## Drude plasma energy, volume per atom and Young's modulus for a set of crystals of space group Amm2

Calculations with PBEsol in VASP give the Drude plasma energy, volume per atom and Young's modulus for each of the 13 crystals of space group Amm2 in the table.

```json
[
  {"crystal": "TiTaAl4", "Drude plasma energy (eV)": 4.451, "volume per atom (Å³)": 15.670, "Young's modulus (GPa)": 211.53},
  {"crystal": "TiNbAl4", "Drude plasma energy (eV)": 4.091, "volume per atom (Å³)": 15.700, "Young's modulus (GPa)": 212.62},
  {"crystal": "TiNb2CN2", "Drude plasma energy (eV)": 4.006, "volume per atom (Å³)": 10.515, "Young's modulus (GPa)": 424.89},
  {"crystal": "HfTi3N2", "Drude plasma energy (eV)": 3.784, "volume per atom (Å³)": 12.799, "Young's modulus (GPa)": 299.50},
  {"crystal": "ZrTi3N2", "Drude plasma energy (eV)": 3.651, "volume per atom (Å³)": 12.968, "Young's modulus (GPa)": 295.86},
  {"crystal": "TiAl4Mo", "Drude plasma energy (eV)": 3.612, "volume per atom (Å³)": 15.165, "Young's modulus (GPa)": 152.79},
  {"crystal": "Nb3CN2", "Drude plasma energy (eV)": 3.509, "volume per atom (Å³)": 11.474, "Young's modulus (GPa)": 409.95},
  {"crystal": "Nb2VCN2", "Drude plasma energy (eV)": 3.315, "volume per atom (Å³)": 10.098, "Young's modulus (GPa)": 491.07},
  {"crystal": "La2SiGe", "Drude plasma energy (eV)": 3.301, "volume per atom (Å³)": 25.344, "Young's modulus (GPa)": 102.07},
  {"crystal": "La2AlSi", "Drude plasma energy (eV)": 3.058, "volume per atom (Å³)": 26.203, "Young's modulus (GPa)": 61.84},
  {"crystal": "W2Si3Ge", "Drude plasma energy (eV)": 2.744, "volume per atom (Å³)": 13.760, "Young's modulus (GPa)": 438.82},
  {"crystal": "La2InSi", "Drude plasma energy (eV)": 2.707, "volume per atom (Å³)": 28.161, "Young's modulus (GPa)": 72.99},
  {"crystal": "La2ZnSi", "Drude plasma energy (eV)": 2.402, "volume per atom (Å³)": 25.335, "Young's modulus (GPa)": 39.71}
]
```

On the whole, the Young's modulus and the volume per atom move in opposite directions: where the Young's modulus is higher, the volume per atom is mostly smaller. Compare TiNbAl4 with TiAl4Mo: the Young's modulus is higher for TiNbAl4 (212.62 GPa) than for TiAl4Mo (152.79 GPa), while the volume per atom of TiNbAl4 (15.700 Å³) is larger than that of TiAl4Mo (15.165 Å³). This is an exception to the tendency.